**Table of minimum direct gaps for crystals of four elements**

For 12 crystals of four elements, the minimum direct gaps given here were calculated with revPBE, using Quantum ESPRESSO. All structures used here had first been relaxed with PBE. The mean atomic mass follows from the formula, so it is not a calculated result.

```
crystal             mean atomic mass (u)  minimum direct gap (eV)
YSc6AlN8 (Pmm2)                     31.1                    0.218
Sc8AlInN10 (R-3m)                   32.1                    1.232
Zr2TiSiO8 (I-4m2)                   32.2                    3.556
LiNbZnO4 (P4_322)                   32.7                    4.177
Sc4AlIn2N7 (Imm2)                   38.2                    1.194
LaYSc2O6 (Pm)                       41.4                    3.589
Zr2HfSiO8 (I-4m2)                   43.1                    4.436
LaY2ScO6 (R3)                       45.8                    4.470
Ba2HfTiO6 (P4/mmm)                  59.7                    2.010
Ca4SeCI2 (C2/m)                     63.1                    1.011
NbInPb2O6 (Amm2)                    71.8                    2.913
ScTaPb2O6 (Amm2)                    73.6                    3.029
```

In this table, the mean atomic mass and the minimum direct gap show no clear relation to each other. Sc8AlInN10 and LiNbZnO4 differ little in mean atomic mass (32.1 u and 32.7 u) but clearly in minimum direct gap (1.232 eV and 4.177 eV). Some of the crystals here exist only on paper, and calculations of this kind cannot show whether all of them can be made.